Films that contain oxygen: minimum direct gap, electron affinity and ionisation energy

We calculated the minimum direct gap, electron affinity and ionisation energy of 7 films that contain oxygen. The method was optB88-vdW, and the program was CP2K 2026.2. Before these calculations, all structures had been relaxed with r2SCAN.

```
crystal         crystal structure    film  minimum direct gap (eV)  electron affinity (eV)  ionisation energy (eV)
SrBi2O6(11-20)              P-31m   8.4 Å                      0.7                   6.466                   7.198
Cs2O(11-20)                  R-3m   6.2 Å                      0.7                   1.926                   2.642
NaSbO3(11-20)                 R-3   5.3 Å                      2.4                   4.647                   6.989
HfO2(001)                    Pbca  10.1 Å                      3.7                   3.906                   7.596
GaCuO2(11-20)                R-3m   4.5 Å                      0.5                   4.421                   4.959
NaReO4(001)                I4_1/a  11.5 Å                      3.5                   4.825                   8.352
HfTiO4(100)                 I-4m2   3.9 Å                      4.0                   3.811                   7.498
```

The minimum direct gap of HfTiO4(100) is the largest in this set, at 4.0 eV. At the other end, GaCuO2(11-20) has a minimum direct gap of 0.5 eV. The minimum direct gap generally increases with the ionisation energy. This holds for most, though not necessarily all, of the crystals. An example against the trend is NaReO4(001). Its ionisation energy of 8.352 eV exceeds the 7.498 eV of HfTiO4(100). Its minimum direct gap of 3.5 eV is nonetheless smaller than that of HfTiO4(100), which is 4.0 eV.